Calculated values of formation energy, volume per atom and maximum zone-centre phonon frequency without LO shift are given for 20 crystals that contain molybdenum. All calculations were carried out in UPET at the PET-OMat-S level.

| crystal | formation energy (eV/atom) | volume per atom (Å³) | max. phonon at Γ, no LO shift (cm⁻¹) |
|---|---|---|---|
| CuIrMo2 (P4mm) | 0.131 | 14.592 | 212.8 |
| Ti3NbMoN5 (I4mm) | -1.282 | 10.045 | 619.6 |
| HfMoN2 (P-3m1) | -0.895 | 11.041 | 509.1 |
| WMoSi (P3m1) | 0.177 | 15.212 | 370.0 |
| FeMo (CsCl type) | 0.172 | 13.648 | 155.7 |
| TiMoS4 (P-4m2) | -0.555 | 18.018 | 383.3 |
| MoB2 (P6/mmm) | -0.297 | 8.797 | 855.1 |
| AgMo7 (C2/m) | 0.245 | 15.954 | 269.8 |
| Ti3Mo4 (C2/m) | -0.098 | 15.929 | 252.3 |
| TiNbMoN3 (Imm2) | -0.983 | 10.267 | 601.8 |
| TaMo7N8 (P3m1) | -0.562 | 10.211 | 601.0 |
| ZrNb3Mo2C3 (P3m1) | -0.396 | 14.078 | 625.1 |
| Ta2NbMoC4 (R3m) | -0.416 | 11.078 | 649.6 |
| Ag5RhMo2 (Amm2) | 0.542 | 16.932 | 195.2 |
| Ti5Al10Mo (P4mm) | -0.387 | 15.838 | 343.4 |
| NbAl2Mo3N6 (P3m1) | -0.678 | 9.659 | 739.4 |
| TaMoN2 (P6_3/mmc) | -0.838 | 10.497 | 654.7 |
| TiAl6Mo (P4/mmm) | -0.351 | 15.403 | 368.4 |
| CoMoSi4 (R-3m) | -0.240 | 14.319 | 404.8 |
| Ta2WMo2 (Cm) | -0.088 | 16.739 | 222.8 |

An inverse relation between volume per atom and maximum zone-centre phonon frequency without LO shift is observed: a larger volume per atom mostly goes with a lower maximum zone-centre phonon frequency without LO shift. Compare TiMoS4 and FeMo: the volume per atom is larger for TiMoS4 (18.018 Å³ against 13.648 Å³), whereas the maximum zone-centre phonon frequency without LO shift of TiMoS4 is higher (383.3 cm⁻¹ against 155.7 cm⁻¹). This does not follow the tendency. Of the crystals listed, MoB2 has the highest maximum zone-centre phonon frequency without LO shift, 855.1 cm⁻¹, and FeMo has the lowest maximum zone-centre phonon frequency without LO shift, 155.7 cm⁻¹. Separating the 5 crystals that contain niobium from the others gives mean maximum zone-centre phonon frequencies without LO shift of 647.1 cm⁻¹ and 386.6 cm⁻¹, respectively.